Calculated density and bulk modulus for crystals of four elements

Using MACE with MACE-MPA-0, we computed the density and bulk modulus of 14 crystals of four elements. The table gives the values.

```
crystal,structure,density (g/cm³),bulk modulus (GPa)
TiTa6SiC4,P-6m2,12.695,263.7
NiPd5SiGe2,Pm,9.491,135.1
Al7NiPt2Ru4,P4mm,9.080,196.9
HfTiTa2O8,Immm,8.330,202.3
Al2NiAgRu,I4mm,7.455,104.4
LiMg2In2Pd3,P-4m2,7.305,80.5
Ba2MoPbO6,P4/mmm,6.999,96.1
Sr2SbPO6,Fm-3m,5.460,131.1
CaEuMn4P4,P2/m,5.221,71.1
Al3Ga4BiAs6,I-4m2,4.877,62.4
LaTiSO6,P312,4.757,150.1
CaRuSO2,P4/mmm,4.332,83.4
Ca2Zn2CdO5,R3m,4.296,86.6
Cs2Cd3SeN2,P6/mmm,4.091,27.6
```

There was a general trend in the table for the bulk modulus to be higher when the density was higher. Comparing LiMg2In2Pd3 with LaTiSO6 gave an exception. LiMg2In2Pd3 had a higher density, 7.305 g/cm³ against 4.757 g/cm³, and still a bulk modulus that was lower, 80.5 GPa against 150.1 GPa. CaEuMn4P4 and Ca2Zn2CdO5 also went against the trend: CaEuMn4P4 had the higher density (5.221 g/cm³ against 4.296 g/cm³), yet its bulk modulus was lower than that of Ca2Zn2CdO5 (71.1 GPa against 86.6 GPa). We split the table into the 3 crystals that contain calcium and the rest. Their mean densities were 4.616 g/cm³ and 7.322 g/cm³.